**Computed formation energy, volume per atom and density across crystals that contain phosphorus**

This table gives the formation energy, volume per atom and density of 11 crystals that contain phosphorus as calculated with PBE in Quantum ESPRESSO. Unlike the other columns, the mean atomic mass needs no calculation. It is fixed by the chemical formula.

| crystal | mean atomic mass (u) | formation energy (eV/atom) | volume per atom (Å³) | density (g/cm³) |
|---|---|---|---|---|
| AlB2P2N (P3m1) | 21 | 0.04 | 11.9 | 2.91 |
| Al6AsPN4 (Cm) | 27 | −0.96 | 13.5 | 3.31 |
| ScP (rock salt) | 38 | −1.52 | 18.7 | 3.37 |
| MgSnP2 (P3m1) | 51 | −0.26 | 25.7 | 3.31 |
| Sc2Cd2P2C (P-6m2) | 56 | −0.31 | 19.5 | 4.73 |
| MgVPI (P4/mmm) | 58 | −0.07 | 21.5 | 4.51 |
| Ga5As2P3 (I-4m2) | 59 | −0.39 | 21.9 | 4.48 |
| Ga3SbAsP (P3m1) | 73 | −0.26 | 24.7 | 4.88 |
| InSbAsP (Pmm2) | 86 | 0.01 | 24.7 | 5.76 |
| Cs2ZrAsP (Immm) | 93 | −0.28 | 41.4 | 3.71 |
| In4Sb3P (P-43m) | 107 | −0.12 | 33.7 | 5.27 |

In the volume per atom column, the top value is found for Cs2ZrAsP and the bottom value for AlB2P2N, 41.4 Å³ and 11.9 Å³ respectively. Crystals with a larger volume per atom tend to have a higher mean atomic mass as well. The volume per atom of MgSnP2 is larger than that of Ga5As2P3, 25.7 Å³ compared with 21.9 Å³, and still its mean atomic mass is lower: 51 u for MgSnP2, 59 u for Ga5As2P3.

With PBE, the volumes usually come out a little too large. The densities are correspondingly a little too low.